**Crystals that contain copper: elastic constant C44, maximum zone-centre phonon frequency without LO shift, density and longitudinal speed of sound**

We report calculated elastic constant C44, maximum zone-centre phonon frequency without LO shift, density and longitudinal speed of sound for 15 crystals that contain copper. Calculations used PET-OMat-S in UPET.

| crystal | C44 (GPa) | max. phonon at Γ, no LO shift (cm⁻¹) | density (g/cm³) | longitudinal speed of sound (km/s) |
|---|---|---|---|---|
| CoNiCu (I4mm) | 111.5 | 262.7 | 9.000 | 5.6 |
| Sc3AlCu2 (P4/mmm) | 61.4 | 277.2 | 4.452 | 5.5 |
| Al2Cu2Ag (R3m) | 29.8 | 307.9 | 6.592 | 4.7 |
| Cu6Pt (R-3m) | 47.0 | 247.8 | 10.879 | 4.6 |
| MnCu3 (P4/mmm) | 82.9 | 248.8 | 8.265 | 4.5 |
| CuAuSn2 (P-31m) | 34.6 | 203.6 | 9.502 | 3.5 |
| Mg2InCuS4 (I-42m) | 31.7 | 341.5 | 3.295 | 5.2 |
| AlCuRh (P3m1) | 50.3 | 355.4 | 7.801 | 5.4 |
| CoCuAg2 (P-6m2) | 31.1 | 210.6 | 9.536 | 4.2 |
| CuPd3Sn4 (P-3m1) | 47.4 | 200.9 | 8.740 | 3.6 |
| Cu2AgRh (P3m1) | 36.5 | 238.4 | 10.026 | 4.6 |
| AlCoCu (half-Heusler) | 8.6 | 299.3 | 5.880 | 4.6 |
| Al4CuRu (R-3m) | 27.7 | 306.2 | 4.539 | 5.7 |
| NaGa2CuTe4 (I-42m) | 10.7 | 205.4 | 4.840 | 3.2 |
| Y2Ga8Cu (P4/mmm) | 36.0 | 210.1 | 6.363 | 4.1 |

The highest maximum zone-centre phonon frequency without LO shift is found for AlCuRh, the lowest maximum zone-centre phonon frequency without LO shift for CuPd3Sn4. A higher longitudinal speed of sound is mostly accompanied by a higher maximum zone-centre phonon frequency without LO shift. Compared with Al2Cu2Ag, CoNiCu has a higher longitudinal speed of sound (5.6 km/s against 4.7 km/s), while its maximum zone-centre phonon frequency without LO shift is lower (262.7 cm⁻¹ against 307.9 cm⁻¹). The 5 crystals that contain aluminium have a mean maximum zone-centre phonon frequency without LO shift of 309.2 cm⁻¹, against 237.0 cm⁻¹ for the remainder.